The table below lists the elastic constant C44 and Young's modulus of 18 crystals of space group R3, all calculated with SevenNet-l3i5 in SevenNet.

| crystal | C44 (GPa) | Young's modulus (GPa) |
|---|---|---|
| SnSb2O6 | 23.7 | 40.05 |
| TaNbAg2O6 | 17.3 | 62.78 |
| LuAl2GaO6 | 79.7 | 224.01 |
| Li2NbAsO6 | 15.6 | 88.65 |
| ScGa3O6 | 64.8 | 194.12 |
| Zn2GeSnO6 | 71.9 | 206.88 |
| Al2CdGeO6 | 74.2 | 227.95 |
| ZrTiMn2O6 | 40.1 | 133.93 |
| Al3InO6 | 94.5 | 269.53 |
| HfZn2SiO6 | 13.7 | 87.90 |
| ZnCuSi2O6 | 6.3 | 93.19 |
| Zn6Se5S | 18.8 | 59.96 |
| ZrTiCo2O6 | 36.9 | 122.05 |
| LaLuYScO6 | 41.0 | 144.45 |
| Ru8Si7Ge | 48.6 | 142.38 |
| HfTiMn2O6 | 40.3 | 138.17 |
| LiHf2BiO6 | 49.4 | 134.33 |
| AlB6Sb7 | 43.0 | 117.04 |

Looking at the elastic constant C44, the extremes are Al3InO6 at 94.5 GPa and ZnCuSi2O6 at 6.3 GPa. Crystals with a higher Young's modulus tend to have a higher elastic constant C44 as well, though the trend is not strict. One pair that goes against the trend is ZnCuSi2O6 and SnSb2O6. The Young's modulus is 93.19 GPa for ZnCuSi2O6 and 40.05 GPa for SnSb2O6, while the elastic constant C44 is 6.3 GPa and 23.7 GPa, so the elastic constant C44 of ZnCuSi2O6 is lower despite its higher Young's modulus. Likewise, the Young's modulus of LaLuYScO6 is higher than that of LiHf2BiO6 (144.45 GPa compared with 134.33 GPa), although its elastic constant C44 (41.0 GPa) is lower than the 49.4 GPa found for LiHf2BiO6. For the 4 crystals that contain aluminium, the mean elastic constant C44 is 72.8 GPa. The rest of the table averages 34.9 GPa.

These results do not show whether each crystal can be made in practice, and some of them exist only on paper.